## Table of lattice parameter a, shear modulus, elastic constant C12 and Poisson's ratio for crystals with the fcc structure

Calculations with MACE-MPA-0 in MACE 0.3.16 supply the lattice parameter a, shear modulus, elastic constant C12 and Poisson's ratio of the 12 crystals with the fcc structure shown below.

```
crystal,a (Å),shear modulus (GPa),C12 (GPa),Poisson's ratio
Sr,6.029,8,10.70,0.2675
Ca,5.545,7,15.45,0.3229
Pm,5.171,22,23.58,0.2281
Y,5.061,22,34.31,0.2785
In,4.774,3,28.15,0.4458
Zr,4.535,20,78.93,0.3887
Hf,4.464,30,98.57,0.3735
Li,4.309,4,12.69,0.3623
Al,4.039,28,65.05,0.3484
Pd,3.960,46,125.45,0.3516
Ru,3.829,215,220.51,0.2270
Cu,3.640,46,117.39,0.3434
```

In general, a higher elastic constant C12 is accompanied by a smaller lattice parameter a, though the relation is not strict. Compare Y and Li: the elastic constant C12 is higher for Y (34.31 GPa against 12.69 GPa), whereas the lattice parameter a of Y is larger (5.061 Å against 4.309 Å). This does not follow the tendency. The same irregularity appears in the comparison of Hf with Al. Here the elastic constant C12 of Hf (98.57 GPa) is higher than that of Al (65.05 GPa), and yet the lattice parameter a of Hf is larger, 4.464 Å against 4.039 Å. Of the crystals in the table, Sr has the largest lattice parameter a, at 6.029 Å, and Cu the smallest, at 3.640 Å.